**Calculated transverse speed of sound and minimum optical phonon frequency across elemental crystals**

This table gathers 14 elemental crystals and gives the transverse speed of sound and minimum optical phonon frequency of each, as PET-MAD-S 1.6 predicts them in UPET.

\begin{tabular}{lrrr}
\hline
crystal & structure & transverse speed of sound (km/s) & min. optical phonon at Γ (cm⁻¹) \\
\hline
Lu & hcp & 1.4 & 51 \\
Ge & R-3 & 2.7 & 69 \\
Pd & hcp & 1.8 & 71 \\
Ge & Ia-3 & 2.7 & 80 \\
Te & P3\_221 & 1.2 & 83 \\
Te & P3\_121 & 1.2 & 84 \\
Zr & hcp & 2.2 & 88 \\
Al & P6\_3/mmc & 3.4 & 94 \\
Li & R-3m & 3.4 & 112 \\
Sb & R-3m & 1.8 & 119 \\
Li & hcp & 3.2 & 127 \\
Ti & P6/mmm & 3.5 & 146 \\
Al & hcp & 3.3 & 159 \\
Si & Ia-3 & 5.0 & 176 \\
\hline
\end{tabular}

Where the transverse speed of sound is higher, the minimum optical phonon frequency tends to be higher too. With a transverse speed of sound of 2.7 km/s, Ge (R-3) outranks Te (P3_121) at 1.2 km/s. Its minimum optical phonon frequency, however, comes out lower: 69 cm⁻¹ for Ge (R-3) against 84 cm⁻¹ for Te (P3_121). No crystal here has a minimum optical phonon frequency above that of Si, 176 cm⁻¹, and none falls below that of Lu, 51 cm⁻¹.